Calculations with PBEsol in VASP provide the distance to the site's neighbours, change in volume per atom and substitution energy of the 9 point defects in crystals that contain aluminium gathered in the table below.

```
crystal   crystal structure                                                               defect  mean distance to neighbours (Å)  change in volume (%)  substitution energy (eV)
Al4As3P                 R3m   Si-doped, +3% biaxial strain in the (0001) plane, cell of 32 atoms                             2.40                -0.883                      1.63
Al2SbAs               P-4m2                                            S-doped, cell of 32 atoms                             2.48                -0.699                      0.19
Al3AsPN                Imm2                                           Ge-doped, cell of 30 atoms                             2.35                 0.332                      1.33
AlRe2                I4/mmm                                           Ti-doped, cell of 27 atoms                             2.82                 0.628                     -0.05
InAlSb2                 R3m                                           Cd-doped, cell of 28 atoms                             2.79                 0.644                      0.50
LaAl3Au                I4mm                                           In-doped, cell of 25 atoms                             2.72                 1.317                      0.36
ScAlGaN3               I4mm    Zn-doped, −2% biaxial strain in the (001) plane, cell of 30 atoms                             2.21                 1.355                      3.74
AlCu                 P4/mmm  Ag-doped, +1.5% biaxial strain in the (001) plane, cell of 32 atoms                             2.80                 2.194                      0.53
Al2SiO5                Pnma                                            F-doped, cell of 32 atoms                             1.78                 2.559                      3.65
```

The substitution energies range from -0.05 eV for Ti-doped AlRe2 up to 3.74 eV for Zn-doped ScAlGaN3. The distance to the site's neighbours broadly moves against the substitution energy, so that crystals whose substitution energy is higher tend to have a distance to the site's neighbours that is smaller. The tendency does not hold everywhere. Compared with S-doped Al2SbAs, Ag-doped AlCu has the higher substitution energy (0.53 eV against 0.19 eV) but a distance to the site's neighbours that is larger, 2.80 Å against 2.48 Å.

Only neutral defects are treated, and each energy is for atoms exchanged with the pure elements.